**Ionisation energy and electron affinity of films that contain selenium**

This table covers 9 films that contain selenium. It gives their ionisation energy and electron affinity, calculated with r2SCAN+rVV10. The program was the unnamed code.

| crystal | crystal structure | film | ionisation energy (eV) | electron affinity (eV) |
|---|---|---|---|---|
| LiInSe2(010) | Pna2_1 | 17.1 Å | 6.30 | 4.1 |
| SrAlGaSe4(101) | P4/nbm | 4.8 Å | 5.80 | 3.0 |
| Cu2GeSe2S(100) | Cmc2_1 | 11.5 Å | 4.93 | 4.2 |
| Pb5Te3Se2(11-20) | R-3m | 4.5 Å | 4.88 | 3.4 |
| FeAsSe(010) | P2_1/c | 11.6 Å | 4.83 | 4.7 |
| Sc2GeTe3Se(010) | Imm2 | 14.5 Å | 4.62 | 4.2 |
| Pb3SeS2(010) | Immm | 9.0 Å | 4.59 | 3.5 |
| SnPb2Te2Se(10-10) | P-3m1 | 11.8 Å | 4.57 | 4.0 |
| SnPb2Se3(11-20) | P-3m1 | 8.5 Å | 4.51 | 3.5 |

Sorting by electron affinity gives no clear order in the ionisation energy. Of all entries, FeAsSe(010) has the largest electron affinity: 4.7 eV. At the other end is SrAlGaSe4(101), with 3.0 eV.